We calculated the density and volume per atom of 8 crystals of space group Imm2 that contain phosphorus with MACE-MPA-0, using MACE. The values are collected below.

```
crystal	density (g/cm³)	volume per atom (Å³)
GaIn4As3P2	4.964	27.289
AlGa2As2P	4.257	22.577
AlIn2SbP2	4.458	27.338
Al3P2N	2.594	16.741
Ga3P2N	4.517	17.470
Ga5SbP4	4.407	22.392
B3P2N	2.976	10.080
AlIn4Sb3P2	4.978	30.471
```

AlIn4Sb3P2 has the highest density, at 4.978 g/cm³. Al3P2N has the lowest, at 2.594 g/cm³. There is a general tendency for the volume per atom to be larger in crystals where the density is higher.

The tendency does not hold for Ga3P2N and AlGa2As2P. With a density of 4.517 g/cm³ against 4.257 g/cm³, Ga3P2N still has a volume per atom of 17.470 Å³, which is smaller than the 22.577 Å³ of AlGa2As2P. Mean atomic mass (u) divided by volume per atom (Å³) gives density once multiplied by 1.6605, which converts the result to g/cm³. Similar densities do not imply similar volumes per atom: AlIn2SbP2 and Ga3P2N have densities of 4.458 g/cm³ and 4.517 g/cm³ but volumes per atom of 27.338 Å³ and 17.470 Å³.